### Values of band gap and volume per atom for crystals that contain cadmium

The table lists band gap and volume per atom for 12 crystals that contain cadmium. All values were calculated with PBE in CP2K.

```
crystal      structure  band gap (eV)  volume per atom (Å³)
Cd6Te5Se          P31m          0.517                35.642
Cd4Se3S             Cm          0.594                29.093
CdPb2SeS2       I4/mmm          0.000                26.178
Ca2MgCdPd         Imm2          0.000                26.032
Zn3Cd2TeS4         R3m          0.000                24.389
Sc3Cd2AgSn3       Amm2          0.000                23.198
CdAu         NiAs type          0.000                23.069
HfCd2         P6_3/mmc          0.000                21.157
ZnCdSn2O4       P4/mmm          0.000                14.787
Na2CdGeO4         Pmm2          0.000                12.269
ZnCdO2          P4/mmm          0.000                12.192
CdAl2O4         spinel          2.650                10.901
```

- The volume per atom is largest for Cd6Te5Se (35.642 Å³) and smallest for CdAl2O4 (10.901 Å³).
- No clear link between band gap and volume per atom appears in these data.
- The mean volume per atom is 12.537 Å³ for the 4 crystals that contain oxygen and 26.095 Å³ for the rest.